The table below lists the net spin moment per atom and formation energy of 9 crystals of three elements, calculated with PBE+D3(BJ) in GPAW. The mean atomic mass listed in the table follows from the formula of each crystal and does not depend on the calculations.

```
crystal          net moment per atom (μB)  formation energy (eV/atom)  mean atomic mass (u)
VBrO (Pmmn)                           0.7                       -1.67                    49
Fe4Te3S (P4mm)                        0.6                       -0.17                    80
V4Se7S (P3m1)                         0.3                       -0.73                    66
VBiTe4 (Pmn2_1)                       0.2                       -0.14                   128
VSbTe4 (P-6m2)                        0.2                       -0.07                   114
VGaTe4 (P-6m2)                        0.1                       -0.09                   105
CoRuBr6 (P-31m)                       0.1                       -0.52                    80
RuWO4 (P-6m2)                         0.1                       -1.11                    58
Ti2I3Cl3 (Pm)                         0.0                       -1.41                    73
```

The formation energy ranges from -1.67 eV/atom for VBrO up to -0.07 eV/atom for VSbTe4. In most cases, a crystal with a higher mean atomic mass also has a higher formation energy, though this should be read as a tendency rather than a strict rule. VBiTe4 is one case that doesn't fit. Its mean atomic mass of 128 u is higher than the 114 u of VSbTe4. Its formation energy of -0.14 eV/atom is lower than the -0.07 eV/atom of VSbTe4. Splitting the table into the 4 crystals that contain tellurium and those that do not, we find mean values of the formation energy of -0.12 eV/atom and -1.09 eV/atom respectively.